### Table of volume per atom, Fermi velocity and density of states near the Fermi level for crystals that contain copper

The table below gives the volume per atom, Fermi velocity and density of states near the Fermi level of 10 crystals that contain copper, calculated with PBEsol in Quantum ESPRESSO 7.5.

| crystal | structure | volume per atom (Å³) | mean Fermi velocity (×10⁵ m/s) | DOS within 0.2 eV of the Fermi level (states/eV per atom) |
|---|---|---|---|---|
| NiCu3 | I4/mmm | 10.980 | 5.599 | 0.452 |
| CuAgAu2 | Heusler | 15.607 | 12.445 | 0.279 |
| Li2CuAs | Heusler | 12.965 | 5.892 | 0.302 |
| Cu3Ir | I4/mmm | 12.110 | 2.360 | 0.812 |
| NiCuSn | P3m1 | 15.291 | 5.688 | 0.561 |
| Al3Cu | P-3m1 | 14.702 | 10.019 | 0.327 |
| ScInCu2 | Heusler | 15.688 | 6.025 | 0.360 |
| CoCu | Pmmn | 10.839 | 3.265 | 0.854 |
| CuMo | P4/mmm | 13.304 | 5.797 | 0.682 |
| CuPt | CsCl type | 13.129 | 2.895 | 1.248 |

Where the Fermi velocity is higher, the volume per atom is generally larger too. Compare NiCu3 with CuPt: the Fermi velocity is 5.599 ×10⁵ m/s for NiCu3 and 2.895 ×10⁵ m/s for CuPt, so higher for NiCu3, whereas the volume per atom of NiCu3, 10.980 Å³, is smaller than that of CuPt, 13.129 Å³. Li2CuAs and NiCuSn likewise break the trend. The Fermi velocity of Li2CuAs is higher, at 5.892 ×10⁵ m/s compared with 5.688 ×10⁵ m/s, whereas its volume per atom is smaller: 12.965 Å³ against 15.291 Å³ for NiCuSn. The volume per atom ranges from 10.839 Å³ for CoCu to 15.688 Å³ for ScInCu2.